Calculations with SevenNet-l3i5, performed in SevenNet 0.13.0, provide the distance to the site's neighbours and change in volume per atom of the 12 point defects in crystals that contain zirconium tabulated below.

```
crystal,crystal structure,defect,mean distance to neighbours (Å),change in volume (%)
YZrHf2,Pmm2,12.5% W,3.2427,-1.71
ZrTiAl2Sb2,F222,25% As,3.1315,-3.03
Zr2Sn2SeS7,Cm,"As-doped, cell of 24 atoms",2.7561,0.75
ZrNi3,P6_3/mmc,16.7% Hf,2.6675,-0.35
Zr3CN2,I4/mmm,"Cl-doped, cell of 30 atoms",2.5346,2.31
Zr3HfC4,P4/mmm,"Sc-doped, cell of 32 atoms",2.3681,-0.10
Zr3InN2,P6_3/mmc,"O-doped, cell of 36 atoms",2.3262,0.07
ZrSiO4,I4_1/a,"As-doped, cell of 24 atoms",2.1934,7.50
Ba2ZrTiO6,Fm-3m,16.7% N,2.0895,1.89
Sr3ZrTi2O9,P-3m1,"Nb-doped, cell of 45 atoms",2.0104,1.45
Sr2ZrTiO6,I4/m,4.17% N,2.0104,0.52
ZrHfSi2O8,Cm,25% V,1.9719,3.54
```

Of all crystals listed, YZrHf2 with 12.5% W shows the largest distance to the site's neighbours (3.2427 Å). At the other end of the range stands ZrHfSi2O8 with 25% V, with 1.9719 Å. In general, the change in volume per atom is smaller where the distance to the site's neighbours is larger.

The trend does not hold for all pairs. The distance to the site's neighbours of Cl-doped Zr3CN2 is larger than that of Sr2ZrTiO6 with 4.17% N (2.5346 Å against 2.0104 Å), but its change in volume per atom is larger (2.31 % against 0.52 %). Another case of this kind concerns As-doped Zr2Sn2SeS7 and Sc-doped Zr3HfC4. The distance to the site's neighbours of As-doped Zr2Sn2SeS7, at 2.7561 Å, is larger than the 2.3681 Å found for Sc-doped Zr3HfC4. Nevertheless, its change in volume per atom is larger, with 0.75 % compared with -0.10 %.